# Computed substitution energy, distance to the site's neighbours and change in volume per atom of point defects in crystals that contain nitrogen

The table below holds calculated values of substitution energy, distance to the site's neighbours and change in volume per atom for 7 point defects in crystals that contain nitrogen. All of them come from r2SCAN+D3(BJ)-ATM runs in the unnamed code.

| crystal | crystal structure | defect | substitution energy (eV) | mean distance to neighbours (Å) | change in volume (%) |
|---|---|---|---|---|---|
| Si3N4 | P31c | Te-doped, cell of 28 atoms | 8.56 | 2.050 | 4.999 |
| TiN | rock salt | Ba-doped, cell of 54 atoms | 8.87 | 2.403 | 4.082 |
| TiTaCN | R3m | Bi-doped, cell of 28 atoms | 7.55 | 2.349 | 3.692 |
| Sc5PN4 | R-3m | S-doped, cell of 40 atoms | 1.04 | 2.431 | 2.462 |
| Si2N2O | Cmc2_1 | H-doped, cell of 60 atoms | 7.09 | 1.711 | 0.774 |
| ZrN | rock salt | O-doped, cell of 54 atoms | -1.42 | 2.373 | 0.068 |
| InN | wurtzite | Li-doped, cell of 36 atoms | 3.01 | 2.156 | -0.754 |

The table shows a tendency for the change in volume per atom to increase with the substitution energy. Ba-doped TiN and Te-doped Si3N4 go against this tendency: Ba-doped TiN has the higher substitution energy (8.87 eV against 8.56 eV), yet its change in volume per atom is smaller (4.082 % against 4.999 %). Ba-doped TiN has the highest substitution energy in the table, 8.87 eV, and O-doped ZrN the lowest, -1.42 eV. All defects here are neutral. Their energies assume that atoms are exchanged with the pure elements.